In the table that follows, 7 films that contain barium are listed together with their surface energy, mean nearest-neighbour distance, ionisation energy and minimum direct gap, as calculated with r2SCAN in GPAW.

<table>
<tr><th>crystal</th><th>crystal structure</th><th>film</th><th>surface energy (J/m²)</th><th>mean nearest-neighbour distance (Å)</th><th>ionisation energy (eV)</th><th>minimum direct gap (eV)</th></tr>
<tr><td>BaSnS2(010)</td><td>P2_1/c</td><td>18.7 Å</td><td>0.25</td><td>2.7002</td><td>4.02</td><td>2.27</td></tr>
<tr><td>BaCl2(001)</td><td>Pnma</td><td>9.4 Å</td><td>0.30</td><td>3.0680</td><td>7.19</td><td>5.97</td></tr>
<tr><td>BaO2(001)</td><td>I4/mmm</td><td>13.5 Å</td><td>0.34</td><td>1.8874</td><td>4.58</td><td>2.74</td></tr>
<tr><td>Ba2Si(111)</td><td>antifluorite</td><td>18.5 Å</td><td>0.35</td><td>3.4735</td><td>1.93</td><td>0.35</td></tr>
<tr><td>BaS(11-20)</td><td>NiAs type</td><td>4.4 Å</td><td>0.54</td><td>2.9964</td><td>4.87</td><td>2.80</td></tr>
<tr><td>BaCdAsF(100)</td><td>P4/nmm</td><td>4.4 Å</td><td>0.64</td><td>2.5884</td><td>3.75</td><td>1.08</td></tr>
<tr><td>BaAgAs(11-20)</td><td>P6_3/mmc</td><td>9.0 Å</td><td>0.77</td><td>2.8078</td><td>3.41</td><td>0.66</td></tr>
</table>

Without a single exception, the sequence of the crystals by the minimum direct gap is the same as their sequence by the ionisation energy.